**Computed lattice parameter c and volume per atom of crystals of space group P4/nmm that contain bromine**

The table holds calculated lattice parameter c and volume per atom. It covers 9 crystals of space group P4/nmm that contain bromine. The method is PBE, and the program is GPAW 26.7.0.

| crystal | c (Å) | volume per atom (Å³) |
|---|---|---|
| CsLiBr2 | 10.137 | 34.665 |
| CsLiBrCl | 9.738 | 32.286 |
| SrAgSeBr | 9.377 | 26.754 |
| BaBrCl | 8.222 | 33.302 |
| SrIBr | 7.747 | 39.141 |
| CrBrCl | 6.503 | 22.947 |
| TiBrCl | 6.455 | 22.560 |
| ZrBrCl | 6.428 | 22.996 |
| HfBrCl | 6.369 | 22.232 |

The lattice parameter c ranges from 6.369 Å for HfBrCl to 10.137 Å for CsLiBr2. A larger volume per atom tends to go with a larger lattice parameter c. Compare SrIBr with CsLiBrCl. The volume per atom of SrIBr, 39.141 Å³, is larger than the 32.286 Å³ of CsLiBrCl. The lattice parameter c of SrIBr, 7.747 Å, is smaller than the 9.738 Å of CsLiBrCl. This goes against the tendency. In TiBrCl 6.455 Å, ZrBrCl 6.428 Å, HfBrCl 6.369 Å, one element goes down its group of the periodic table. The lattice parameter c decreases steadily along the series. The 6 crystals that contain chlorine have a mean lattice parameter c of 7.286 Å. The others have a mean of 9.087 Å.